Data brief: maximum gap near the Fermi level, distance to the site's neighbours and change in volume per atom of indium-doped crystals

Using r2SCAN in VASP, the maximum gap near the Fermi level, distance to the site's neighbours and change in volume per atom were calculated for 9 indium-doped crystals, and the results are tabulated below.

```
crystal     crystal structure                      defect  max. gap near the Fermi level (eV)  mean distance to neighbours (Å)  change in volume (%)
SiGe3O8                    P2  In-doped, cell of 24 atoms                               2.903                            2.099                  5.30
AlBN2                   P-4m2  In-doped, cell of 32 atoms                               3.620                            2.033                  3.04
Al2AsP                    R3m  In-doped, cell of 28 atoms                               1.796                            2.566                  1.54
Ga6As5P                  P3m1  In-doped, cell of 36 atoms                               1.054                            2.571                  1.21
Zn2Cd3HgS6                 Cm  In-doped, cell of 36 atoms                               1.280                            2.491                  1.00
Cd2HgF6                 P-3m1  In-doped, cell of 36 atoms                               2.268                            2.219                  0.59
MgZn2CdO4                 R3m  In-doped, cell of 32 atoms                               0.718                            2.092                  0.30
HfSn3S8                  R-3m  In-doped, cell of 24 atoms                               0.995                            2.634                  0.29
Pb6SeS5                  P2/m  In-doped, cell of 24 atoms                               0.573                            2.801                 -1.51
```

As a tendency, a larger change in volume per atom goes with a larger maximum gap near the Fermi level. Compare In-doped Ga6As5P with In-doped Cd2HgF6: the change in volume per atom is 1.21 % against 0.59 %, so larger for In-doped Ga6As5P, while the maximum gap near the Fermi level of In-doped Ga6As5P is smaller, 1.054 eV against 2.268 eV.

The largest maximum gap near the Fermi level belongs to In-doped AlBN2 and the smallest maximum gap near the Fermi level to In-doped Pb6SeS5. The mean maximum gap near the Fermi level is 0.949 eV over the 3 crystals that contain sulfur and 2.060 eV over the remainder.